A table of computed density, lattice parameter a and formation energy for crystals of space group R3c that contain oxygen

Computed values of the density, lattice parameter a and formation energy are given for 6 crystals of space group R3c that contain oxygen. We used vdW-DF-cx within SIESTA.

\begin{tabular}{lrrr}
\hline
crystal & density (g/cm³) & a (Å) & formation energy (eV/atom) \\
\hline
RuSbO3 & 7.8 & 5.7296 & -1.0736 \\
CrRuO3 & 6.8 & 5.0469 & -1.5331 \\
CrSbO3 & 6.3 & 5.4916 & -1.6673 \\
CrCoO3 & 5.9 & 4.8389 & -1.6952 \\
CrFeO3 & 5.4 & 4.9723 & -1.8196 \\
VCrO3 & 5.3 & 4.9837 & -2.2693 \\
\hline
\end{tabular}

Among these crystals, the lattice parameter a is largest for RuSbO3 (5.7296 Å). It is smallest for CrCoO3 (4.8389 Å). A larger lattice parameter a usually goes with a higher formation energy in this set. VCrO3 and CrCoO3 form an exception. VCrO3 leads in lattice parameter a, with 4.9837 Å against 4.8389 Å. Its formation energy is lower nonetheless, with −2.2693 eV/atom against −1.6952 eV/atom.